For 8 crystals that contain nitrogen, the minimum direct gaps come from calculations with M06-HF in VASP. The table collects them. All structures come from an earlier relaxation with r2SCAN. The calculations do not give the mean atomic mass. It is derived from the formula of each crystal.

```
crystal,minimum direct gap (eV),mean atomic mass (u)
CuPN2 (I-42d),11.1,30.6
AlSiCN (P3m1),10.7,20.3
GaSiCN (P3m1),10.2,31.0
CuAsN2 (I-42d),9.5,41.6
InSiCN (P3m1),8.5,42.2
B2PN (Pmc2_1),6.9,16.7
Ga2PN (Pmc2_1),6.3,46.1
Al2PN (Pmc2_1),6.2,24.7
```

Here the mean atomic mass and the minimum direct gap seem unrelated. Neither tracks the other in a clear way. At the top of the range in minimum direct gap is CuPN2, with 11.1 eV. At the bottom is Al2PN, with 6.2 eV. Down the group, the minimum direct gap changes direction along the way: B2PN 6.9 eV, Al2PN 6.2 eV, Ga2PN 6.3 eV.